Computed distance to the site's neighbours and change in volume per atom for point defects in crystals that contain zirconium

For 11 point defects in crystals that contain zirconium, the distance to the site's neighbours and change in volume per atom were computed with PBEsol using VASP 6.6.1, and the results are given in the table.

| crystal | crystal structure | defect | mean distance to neighbours (Å) | change in volume (%) |
|---|---|---|---|---|
| Zr3Ag | P4/mmm | Cd-doped, −1% biaxial strain in the (001) plane, cell of 32 atoms | 3.084 | 0.3 |
| ZrHf2Al | Pmm2 | 12.5% Ti | 3.070 | 0.3 |
| ZrGa2 | Cmmm | 25% Hf | 2.914 | −0.6 |
| ZrPtGe | half-Heusler | Lu-doped, cell of 24 atoms | 2.720 | 0.9 |
| Zr4Co7Si6 | Im-3m | 8.33% Sn | 2.712 | 1.9 |
| Zr4CN3 | P2/m | Cl-doped, cell of 32 atoms | 2.484 | 2.9 |
| ZrTiO4 | P2/c | Y-doped, cell of 24 atoms | 2.316 | 2.5 |
| ZrTiN2 | R-3m | 25% Hf | 2.207 | −0.5 |
| ZrTi3N4 | Pm-3m | Mo-doped, cell of 32 atoms | 2.125 | −1.6 |
| ZrO2 | rutile | Ge-doped, cell of 24 atoms | 1.950 | −3.2 |
| ZrGeO4 | I4_1/a | Ti-doped, cell of 24 atoms | 1.844 | 0.6 |

Knowing the distance to the site's neighbours of a crystal in this table gives little indication of its change in volume per atom. At 2.9 %, Cl-doped Zr4CN3 has the largest change in volume per atom in the table, and Ge-doped ZrO2, at −3.2 %, has the smallest.